Calculated maximum atomic spin moment and density of states near the Fermi level of films that contain manganese

Here you find 14 films that contain manganese with their maximum atomic spin moment and density of states near the Fermi level, each calculated with PBEsol in the unnamed code.

```
crystal,crystal structure,film,max. spin moment of an atom (μB),DOS within 0.2 eV of the Fermi level (states/eV per atom)
MnFePdSi(110),–,"8 Å, Fe at the surface",3.54,0.72
MnPdGe(10-10),P-62m,10.1 Å,3.53,0.46
MnCoRhSi(110),–,"8 Å, Rh at the surface",3.48,0.55
MnSb(11-20),–,"8 Å, Mn at the surface",3.36,0.66
MnCo2Si(110),Heusler,7.9 Å,3.25,0.70
MnFeCo2(001),–,"8 Å, Mn at the surface",3.14,0.91
Mn2Fe3Ni5(101),–,"10 Å, Mn at the surface",3.14,0.83
Ba2TiMnSe5S(10-10),–,"12 Å, S at the surface",2.65,0.27
MnFe5(100),C2/m,10.2 Å,2.45,1.16
MnFe3Ni(100),–,"12 Å, Mn at the surface",2.43,1.48
LaPrMn2As2(100),–,"8 Å, Pr at the surface",2.12,1.73
YMnSi(100),P4/nmm,7.8 Å,2.10,0.96
Mn2Fe5Si7(110),–,"14 Å, Mn at the surface",1.41,0.48
MnBe3(111),Cu3Au type,7.4 Å,0.03,0.51
```

This set of crystals shows no clear link between density of states near the Fermi level and maximum atomic spin moment. The density of states near the Fermi level ranges from 0.27 states/eV per atom for Ba2TiMnSe5S(10-10) up to 1.73 states/eV per atom for LaPrMn2As2(100).